Calculated minimum direct gap and electron affinity of films with (10-10) faces

For 19 films with (10-10) faces, the minimum direct gap and electron affinity given here were calculated with PBEsol, using Quantum ESPRESSO 7.5.

| crystal | crystal structure | film | minimum direct gap (eV) | electron affinity (eV) |
|---|---|---|---|---|
| HgS(10-10) | wurtzite | 10.8 Å | 0.406 | 5.1 |
| CdSe(10-10) | wurtzite | 18.7 Å | 0.900 | 4.8 |
| Ga2SbP(10-10) | – | 8 Å, P at the surface | 0.687 | 4.7 |
| Ga5InAs6(10-10) | P31m | 6.1 Å | 1.355 | 4.5 |
| AlGa3In2N6(10-10) | P31m | 9.9 Å | 1.219 | 4.2 |
| ScAl3In2N6(10-10) | P31m | 4.9 Å | 1.117 | 4.1 |
| Ge(10-10) | R-3 | 9.3 Å, H-capped | 0.784 | 4.1 |
| AlP(10-10) | wurtzite | 6.7 Å | 2.029 | 4.0 |
| InP(10-10) | wurtzite | 7.2 Å | 1.172 | 4.0 |
| Zn2SeS(10-10) | P6_3mc | 10.1 Å | 1.595 | 3.9 |
| Zn4TeSe3(10-10) | – | 14 Å, Te at the surface | 0.988 | 3.9 |
| GaAs(10-10) | wurtzite | 3.5 Å | 1.862 | 3.6 |
| Sc2GaN3(10-10) | – | 8 Å, Sc at the surface | 0.929 | 3.4 |
| Li6SbAs(10-10) | R-3m | 6.5 Å | 0.553 | 2.9 |
| Sc2AlGa3N6(10-10) | P31m | 4.9 Å | 1.676 | 2.8 |
| SiC(10-10) | wurtzite | 16.0 Å, H-capped | 2.796 | 2.6 |
| BaZnO2(10-10) | P3_121 | 6.8 Å | 2.070 | 2.2 |
| MgO(10-10) | P6_3/mmc | 9.1 Å | 3.078 | 2.2 |
| GeC(10-10) | wurtzite | 8.4 Å, H-capped | 2.627 | 1.8 |

In general, a larger electron affinity goes together with a smaller minimum direct gap in this set, although the relation is not strict. The tendency does not hold for Ga5InAs6(10-10) and Li6SbAs(10-10). With an electron affinity of 4.5 eV, Ga5InAs6(10-10) exceeds Li6SbAs(10-10) (2.9 eV) in this respect, but its minimum direct gap of 1.355 eV is larger than that of Li6SbAs(10-10), which is 0.553 eV.